Calculated values of Poisson's ratio, elastic constant C44 and Young's modulus follow for 7 crystals that contain nitrogen. Method: PBE+rVV10L. Program: VASP 6.6.1.

\begin{tabular}{lrrrr}
\hline
crystal & structure & Poisson's ratio & C44 (GPa) & Young's modulus (GPa) \\
\hline
AlN & rock salt & 0.166 & 305.78 & 511 \\
ScN & rock salt & 0.190 & 166.13 & 380 \\
AlBAsN & R3m & 0.218 & 70.69 & 250 \\
TiN & rock salt & 0.229 & 164.03 & 467 \\
GaN & zinc blende & 0.255 & 147.10 & 258 \\
InN & rock salt & 0.255 & 116.25 & 243 \\
KMgScN2 & P-4m2 & 0.302 & 3.75 & 57 \\
\hline
\end{tabular}

The trend is positive. Crystals whose elastic constant C44 is higher usually show a higher Young's modulus. Compare ScN and TiN. Elastic constant C44: 166.13 GPa and 164.03 GPa. Young's modulus: 380 GPa and 467 GPa. So ScN has the higher elastic constant C44 but the lower Young's modulus. The Young's modulus ranges from 57 GPa for KMgScN2 to 511 GPa for AlN.